In the table, 17 crystals of space group P-3m1 are listed together with their minimum direct gaps, obtained from SCAN calculations performed in VASP 6.6.1. These calculations start from structures relaxed with a different method, PBE. No calculation is involved in the mean atomic mass, which is determined by the formula.

<table>
<tr><th>crystal</th><th>mean atomic mass (u)</th><th>minimum direct gap (eV)</th></tr>
<tr><td>Pb3Se2S</td><td>135</td><td>0.654</td></tr>
<tr><td>Ta2Pb4O9</td><td>89</td><td>2.905</td></tr>
<tr><td>La2O3</td><td>65</td><td>4.354</td></tr>
<tr><td>SiGe2</td><td>58</td><td>0.382</td></tr>
<tr><td>Ba3SrNb2O9</td><td>55</td><td>3.381</td></tr>
<tr><td>LaAl2BiO6</td><td>50</td><td>2.771</td></tr>
<tr><td>Y2O3</td><td>45</td><td>5.018</td></tr>
<tr><td>K3BrCl2</td><td>45</td><td>5.405</td></tr>
<tr><td>Sr3MgNb2O9</td><td>41</td><td>3.393</td></tr>
<tr><td>Sc2InN3</td><td>41</td><td>1.487</td></tr>
<tr><td>LaYAl2O6</td><td>38</td><td>4.182</td></tr>
<tr><td>LuScAl2O6</td><td>37</td><td>4.860</td></tr>
<tr><td>YSc2N3</td><td>37</td><td>1.142</td></tr>
<tr><td>Sc2O3</td><td>28</td><td>4.401</td></tr>
<tr><td>K3NaCr2O8</td><td>27</td><td>3.160</td></tr>
<tr><td>Y2GaH9</td><td>21</td><td>2.894</td></tr>
<tr><td>Sc2GaH9</td><td>14</td><td>2.772</td></tr>
</table>

Of the crystals listed, K3BrCl2 has the largest minimum direct gap, 5.405 eV, and SiGe2 has the smallest minimum direct gap, 0.382 eV. No clear relation between mean atomic mass and minimum direct gap is apparent in this table.